Computed values of density, mean nearest-neighbour distance and net spin moment per atom in crystals that contain rhodium

Below are density, mean nearest-neighbour distance and net spin moment per atom for 9 crystals that contain rhodium. Every value is a calculated result. The calculations used PBE and were run in Quantum ESPRESSO.

| crystal | density (g/cm³) | mean nearest-neighbour distance (Å) | net moment per atom (μB) |
|---|---|---|---|
| Fe5CuRh4 (P4/m) | 9.396 | 2.57 | 1.962 |
| Co9Rh2Ir (P-62m) | 10.704 | 2.50 | 1.445 |
| FeNi2Rh (Pmm2) | 9.460 | 2.53 | 1.213 |
| CoRh (P-3m1) | 10.554 | 2.55 | 0.969 |
| CoRh2Ir (Pmm2) | 13.908 | 2.66 | 0.740 |
| NiPt2Rh (P3m1) | 15.975 | 2.62 | 0.544 |
| CuPd2Rh3 (P-62m) | 11.319 | 2.69 | 0.341 |
| CuRh (WC type) | 10.405 | 2.65 | 0.204 |
| AlCoRh2 (P-3m1) | 9.003 | 2.58 | 0.000 |

The net spin moment per atom and the mean nearest-neighbour distance mostly move in opposite directions. Where the net spin moment per atom is larger, the mean nearest-neighbour distance is usually smaller. The tendency does not hold for every pair. For CoRh2Ir, the net spin moment per atom is larger than for AlCoRh2 (0.740 μB and 0.000 μB), but the mean nearest-neighbour distance is larger (2.66 Å and 2.58 Å). The largest net spin moment per atom in the table is that of Fe5CuRh4, 1.962 μB. The smallest is that of AlCoRh2, 0.000 μB.